Elemental crystals: mean nearest-neighbour distance and density of states near the Fermi level

The following table gives the mean nearest-neighbour distance and density of states near the Fermi level of 11 elemental crystals, as calculated with LDA in SIESTA.

| crystal | structure | mean nearest-neighbour distance (Å) | DOS within 0.2 eV of the Fermi level (states/eV per atom) |
|---|---|---|---|
| Al | I4_1/amd | 2.6982 | 0.49 |
| Ta | fcc | 2.9201 | 1.16 |
| Ni | hcp | 2.4151 | 1.90 |
| Si | I4_1/amd | 2.4680 | 0.35 |
| Se | Pm-3m | 2.8148 | 0.49 |
| S | Pm-3m | 2.5433 | 0.44 |
| Sn | hcp | 3.2990 | 0.50 |
| Sn | diamond | 2.8140 | 0.05 |
| Al | P6_3/mmc | 2.8040 | 0.40 |
| In | I4/mmm | 3.2524 | 0.44 |
| In | bcc | 3.1864 | 0.45 |

The largest mean nearest-neighbour distance in the table was found for Sn (hcp) (3.2990 Å), the smallest for Ni (2.4151 Å). For these crystals, the density of states near the Fermi level was not a useful guide to the mean nearest-neighbour distance, as the two showed no clear relation.